**Comparing effective hole mass and volume per atom across crystals of space group Cm**

Below are 12 crystals of space group Cm. Their effective hole mass and volume per atom come from calculations with PBE in the unnamed plane-wave code. These calculations do not show whether all of these crystals can be made. Some of them exist only on paper.

```
crystal	hole mass (mₑ)	volume per atom (Å³)
ScAl2GaB2N6	1.31	9.72
Sc3GaB2N6	1.29	10.81
Mg2ZnCdS4	0.57	23.06
YSc2Ga3N6	0.47	11.68
Al2Ga3BP6	0.28	19.09
Zn3Be2Te3S2	0.28	23.15
Al3Ga2As2P3	0.24	21.91
Al2GaAs2P	0.22	22.63
ZnHgS2	0.21	23.31
Al3InSb2P2	0.19	26.54
Ga6AsP5	0.18	21.51
Zn4Cd4Te7S	0.16	31.39
```

Zn4Cd4Te7S has the largest volume per atom in the table, at 31.39 Å³. ScAl2GaB2N6 has the smallest volume per atom, at 9.72 Å³. Crystals with a larger effective hole mass mostly have a smaller volume per atom. This is a trend, not a strict rule. An exception is Zn3Be2Te3S2. Its effective hole mass is larger than that of Ga6AsP5, at 0.28 mₑ against 0.18 mₑ. Its volume per atom is larger, though, at 23.15 Å³ against 21.51 Å³.